Calculated maximum shift of a host atom and outward shift of the neighbours for point defects in crystals that contain antimony

Below are maximum shift of a host atom and outward shift of the neighbours of 9 point defects in crystals that contain antimony. They come from SevenNet-l3i5 calculations run in SevenNet.

| crystal | crystal structure | defect | max. shift of a host atom (Å) | mean outward shift of neighbours (Å) |
|---|---|---|---|---|
| AlGa4Sb5 | Imm2 | Al-on-Ga antisite (site 2 of 2), cell of 30 atoms | 0.02 | 0.02 |
| GaInSbAs | R3m | As-on-In antisite, cell of 28 atoms | 0.08 | -0.06 |
| Al3In5Sb6P2 | Pm | In-on-Sb antisite (site 4 of 6), cell of 32 atoms | 0.09 | 0.02 |
| Sb | R-3m | Sb vacancy, cell of 31 atoms | 0.10 | 0.02 |
| GaSb3Te2Se4 | – | Te-on-Sb antisite (next to 6 Se), sheet, cell of 20 atoms | 0.14 | -0.04 |
| MgSnSb2 | R3m | Mg vacancy, cell of 27 atoms | 0.44 | -0.42 |
| Al2Ga2SbAs2P | Fmm2 | P vacancy, cell of 31 atoms | 0.48 | -0.30 |
| Al6SbAs5 | P31m | As vacancy (site 2 of 2), cell of 35 atoms | 0.49 | -0.31 |
| AlGa4InSb6 | R3 | Sb vacancy (next to 4 Ga), cell of 23 atoms | 0.98 | -0.25 |

Where the maximum shift of a host atom is larger, the outward shift of the neighbours is usually smaller. The tendency does not hold for the Sb vacancy in AlGa4InSb6 and the Mg vacancy in MgSnSb2. The Sb vacancy in AlGa4InSb6 has a larger maximum shift of a host atom (0.98 Å vs. 0.44 Å). Its outward shift of the neighbours is nonetheless larger (-0.25 Å vs. -0.42 Å). For the maximum shift of a host atom, the Al-on-Ga antisite in AlGa4Sb5 marks the low end of the table and the Sb vacancy in AlGa4InSb6 the high end.